Crystals that contain tantalum: density, mean nearest-neighbour distance and formation energy

For 12 crystals that contain tantalum, the density, mean nearest-neighbour distance and formation energy were calculated with PET-MAD-S 1.6 in UPET. The results are listed in the table below. No calculation is involved in the mean atomic mass, which follows from the composition given by the formula.

| crystal | mean atomic mass (u) | density (g/cm³) | mean nearest-neighbour distance (Å) | formation energy (eV/atom) |
|---|---|---|---|---|
| TaVC2 (P6_3mc) | 64.0 | 8.75 | 2.002 | -0.2286 |
| TaRuN (P4/nmm) | 98.7 | 13.74 | 2.122 | -0.7322 |
| Ta2MoC3 (C2/m) | 82.3 | 12.62 | 2.184 | -0.4762 |
| TaNbN2 (P-62m) | 75.5 | 11.59 | 2.225 | -1.3696 |
| TaNb4C4N (Amm2) | 61.5 | 8.88 | 2.243 | -0.5786 |
| Ta2Se5 (I4/mmm) | 108.1 | 4.60 | 2.443 | -0.2969 |
| Ti2Ta2Si3Ge (Pm) | 76.8 | 8.11 | 2.556 | -0.3846 |
| Ta2Al5Cu (P4/mmm) | 70.0 | 7.63 | 2.696 | -0.2594 |
| Ta2WMo3 (Amm2) | 138.9 | 14.04 | 2.726 | -0.0633 |
| TaW3 (P2/m) | 183.1 | 18.56 | 2.763 | -0.0569 |
| TaAg2 (P6_422) | 132.2 | 12.68 | 2.803 | 0.5736 |
| HfTa (Cm) | 179.7 | 14.87 | 2.858 | 0.0969 |

No crystal in the table exceeds the density of TaW3, which is 18.56 g/cm³, and none falls below that of Ta2Se5, which is 4.60 g/cm³. Crystals with a higher mean atomic mass tend to have a higher density. Compare Ta2Se5 (mean atomic mass 108.1 u, density 4.60 g/cm³) with TaNbN2 (mean atomic mass 75.5 u, density 11.59 g/cm³). The mean atomic mass is higher for Ta2Se5, but the density is lower, contrary to the tendency. The heavier atoms of Ta2Se5 occupy more space, 39.0 Å³ per atom against 10.8 Å³ for TaNbN2. As density is the mean atomic mass divided by the volume per atom, Ta2Se5 ends up less dense than TaNbN2.